### Calculated values of change in volume per atom and distance to the site's neighbours for point defects in crystals that contain boron

Calculations with PET-OMAD-S in UPET 0.3.1 were made for 13 point defects in crystals that contain boron, and the change in volume per atom and distance to the site's neighbours obtained from them are listed below.

\begin{tabular}{lrrrr}
\hline
crystal & crystal structure & defect & change in volume (\%) & mean distance to neighbours (Å) \\
\hline
BaB6 & Pm-3m & Ca-doped, cell of 56 atoms & -1.0 & 3.1017 \\
NbB2 & P6/mmm & Ti-doped, +1.2\% biaxial strain in the (0001) plane, cell of 24 atoms & -1.0 & 2.4084 \\
Ga2InBP4 & Pmm2 & 25\% Zn & -0.9 & 2.3020 \\
Hf3Ta3BC5 & Cm & 11.1\% Ti & -0.3 & 2.2336 \\
ScRh3B & Pm-3m & 12.5\% C & -0.2 & 2.0077 \\
ZrBeB & P-6m2 & Sc-doped, cell of 24 atoms & 0.0 & 2.6194 \\
In5BN6 & P31m & Sn-doped, cell of 36 atoms & 0.0 & 2.1510 \\
Ga3BP4 & R3m & 6.25\% Si & 0.2 & 2.2468 \\
LaRh3B & Pm-3m & 25\% O & 0.8 & 2.1780 \\
Nb5Ge3B & P6\_3/mcm & 8.33\% Sb & 1.2 & 2.9424 \\
TaZnB4 & Pmmm & Ge-doped, cell of 24 atoms & 1.7 & 2.4610 \\
Al3BAs2P2 & P3m1 & Zn-doped, cell of 32 atoms & 2.6 & 2.3173 \\
GaB5As6 & Pmm2 & Zn-doped, cell of 24 atoms & 4.1 & 2.3420 \\
\hline
\end{tabular}

In this table, knowing the distance to the site's neighbours of a crystal said little about its change in volume per atom.